The following table contains calculated values of volume per atom, band gap and density for 12 crystals of space group Pmn2_1. The calculations were carried out in the unnamed plane-wave code with r2SCAN+D4.

| crystal | volume per atom (Å³) | band gap (eV) | density (g/cm³) |
|---|---|---|---|
| CuSiO3 | 11.8 | 0.000 | 3.92 |
| CuAgAs2Se2 | 23.1 | 0.000 | 5.75 |
| Ga2PN | 15.2 | 0.000 | 5.04 |
| CuAgAs2Te2 | 26.4 | 0.000 | 6.04 |
| In2PN | 19.9 | 0.000 | 5.74 |
| B2PN | 8.6 | 0.533 | 3.22 |
| Al2PN | 14.5 | 0.654 | 2.83 |
| GaAlSb2 | 28.8 | 1.073 | 4.90 |
| GaAlP2 | 20.2 | 1.874 | 3.26 |
| MgAg2SiS4 | 21.3 | 2.194 | 3.85 |
| MgCu2SiS4 | 18.4 | 2.279 | 3.47 |
| Li2MgSiS4 | 19.9 | 3.812 | 2.03 |

In general, the band gap tends to be smaller where the density is higher. This is a tendency, not a strict rule. Not all crystals follow the trend, as MgAg2SiS4 and B2PN show. The density is higher for MgAg2SiS4 (3.85 g/cm³ versus 3.22 g/cm³), but the band gap of MgAg2SiS4, 2.194 eV, is larger than that of B2PN, 0.533 eV.